Data brief: mean nearest-neighbour distance and formation energy of crystals of space group P-3m1

For 6 crystals of space group P-3m1, the mean nearest-neighbour distance and formation energy were calculated with SevenNet-0 using SevenNet. The results are tabulated below. Mean atomic masses were taken from the chemical formulas, not from the calculations.

```
crystal     mean atomic mass (u)  mean nearest-neighbour distance (Å)  formation energy (eV/atom)
TiTa2                        137                               2.7909                       −0.01
In3Sb2As                     110                               2.9622                       −0.03
NiMo2                         84                               2.6978                        0.01
ZnCd5O6                       60                               2.3407                       −1.08
Ba3CaNb2O9                    52                               2.2060                       −2.94
TiAl2                         34                               2.7668                       −0.27
```

NiMo2 had the highest formation energy, at 0.01 eV/atom, and Ba3CaNb2O9 the lowest, at −2.94 eV/atom. The mean atomic mass mostly rose with the formation energy across the table. An exception appeared between NiMo2 and TiTa2. The formation energy was 0.01 eV/atom for NiMo2 and −0.01 eV/atom for TiTa2, but the mean atomic mass was 84 u and 137 u, so the mean atomic mass of NiMo2 was lower.